For 8 crystals of space group P6/mmm that contain calcium, the table gives the density and volume per atom as PBE calculations in the unnamed code yield them. The mean atomic mass in the table follows from the formula and not from the calculations.

```
crystal   density (g/cm³)  mean atomic mass (u)  volume per atom (Å³)
CaLa2Cd3             5.39                 109.2                  33.6
Ca3C8                3.40                  19.7                   9.6
CaNb2O5              3.37                  38.2                  18.8
Ba2Ca                3.17                 104.9                  54.9
Ca3As2               2.17                  54.0                  41.3
Ca2B5                1.61                  19.2                  19.7
Ca                   1.56                  40.1                  42.8
NaCa2H2              1.13                  21.0                  30.9
```

Ba2Ca has the largest volume per atom in the table, 54.9 Å³, and Ca3C8 the smallest, 9.6 Å³. As a rule, the crystals with the larger volume per atom also show the higher mean atomic mass. Ca and CaLa2Cd3 run against this trend: Ca has the larger volume per atom (42.8 Å³ against 33.6 Å³), yet its mean atomic mass is lower, 40.1 u against 109.2 u.